We calculated the minimum direct gap, mean nearest-neighbour distance and effective electron mass of 11 crystals of three elements with r2SCAN, running the calculations in the unnamed code. The table gathers the results.

| crystal | minimum direct gap (eV) | mean nearest-neighbour distance (Å) | electron mass (mₑ) |
|---|---|---|---|
| Zn2HgTe3 (P6_3mc) | 0.7 | 2.6817 | 0.1 |
| CsGeBr3 (cubic perovskite) | 0.7 | 3.0093 | 0.1 |
| LiSbS3 (R3c) | 0.8 | 2.4815 | 0.6 |
| TiCdN2 (P3m1) | 1.0 | 2.0901 | 0.3 |
| Y4S3O3 (P2/m) | 1.2 | 2.4113 | 0.5 |
| Ba2In2O5 (Ima2) | 1.4 | 2.2153 | 0.3 |
| Ag3PS4 (Pmn2_1) | 1.5 | 2.2345 | 0.2 |
| CaZnO2 (R-3m) | 2.9 | 2.2460 | 0.4 |
| LuGa3O6 (R3) | 3.8 | 1.9551 | 0.3 |
| WPbO4 (I4_1/amd) | 4.0 | 1.9081 | 0.9 |
| Mg4CdO5 (I4/m) | 4.0 | 2.0718 | 0.3 |

If we take only the crystals that contain oxygen, there are 6 of them, and their mean minimum direct gap is 2.9 eV. The remaining ones come to 0.9 eV. Sort the rows by minimum direct gap and the mean nearest-neighbour distance mostly drops as you go, so a larger minimum direct gap usually means a smaller mean nearest-neighbour distance. Not every pair follows this rule. CaZnO2 has a larger minimum direct gap than TiCdN2 (2.9 eV against 1.0 eV), yet its mean nearest-neighbour distance is larger: 2.2460 Å against 2.0901 Å.